Minimum direct gap, electron affinity and ionisation energy of films that contain titanium, calculated values

Here are the minimum direct gap, electron affinity and ionisation energy of 16 films that contain titanium. None of these values is taken from experiment: each comes from my own HSE06 calculation in VASP. All structures were first relaxed with PBEsol, and I used them as they were.

| crystal | crystal structure | film | minimum direct gap (eV) | electron affinity (eV) | ionisation energy (eV) |
|---|---|---|---|---|---|
| CsRbTiF6(11-20) | P3m1 | 12.1 Å | 6.631 | 2.8 | 9.404 |
| ZrTiO4(100) | Pmn2_1 | 3.9 Å | 5.906 | 2.8 | 8.666 |
| TiGe2O6(001) | C2 | 5.8 Å | 4.200 | 4.1 | 8.287 |
| TiGeO4(001) | P2_1/c | 4.9 Å | 4.308 | 4.1 | 8.274 |
| Ti3SO5(001) | – | 14 Å, S at the surface | 3.344 | 4.7 | 7.868 |
| TiO2(001) | rutile | 5.9 Å | 4.301 | 3.6 | 7.847 |
| HfTiO4(100) | I-4m2 | 9.7 Å | 4.139 | 3.6 | 7.440 |
| Sc2TiSiO7(010) | Cm | 13.0 Å | 5.596 | 1.8 | 7.361 |
| ZrTiS4(010) | P2_1/m | 3.7 Å | 2.441 | 4.6 | 6.936 |
| TiSnS4(110) | Imma | 12.5 Å | 1.345 | 5.3 | 6.585 |
| KLaTiO4(100) | P4/nmm | 3.8 Å | 5.054 | 1.3 | 6.213 |
| TiSiN2O(010) | Cc | 8.7 Å | 2.971 | 3.0 | 5.950 |
| TiSi3C4(11-20) | P3m1 | 6.3 Å | 1.980 | 3.6 | 5.476 |
| TiSiC2(11-20) | P3m1 | 6.5 Å | 1.679 | 3.0 | 4.665 |
| KTi2AlO6(110) | Amm2 | 6.4 Å | 1.533 | 3.1 | 4.590 |
| TiC(110) | zinc blende | 6.7 Å | 1.233 | 3.1 | 4.119 |

In most cases, the crystal with the higher ionisation energy also has the larger minimum direct gap. The tendency does not hold for Ti3SO5(001) and KLaTiO4(100): although the ionisation energy of Ti3SO5(001) (7.868 eV) is higher than that of KLaTiO4(100) (6.213 eV), the minimum direct gap of Ti3SO5(001) (3.344 eV) is smaller than that of KLaTiO4(100) (5.054 eV). Averaged over the 3 crystals that contain carbon, the minimum direct gap is 1.631 eV. The remaining crystals average 3.982 eV.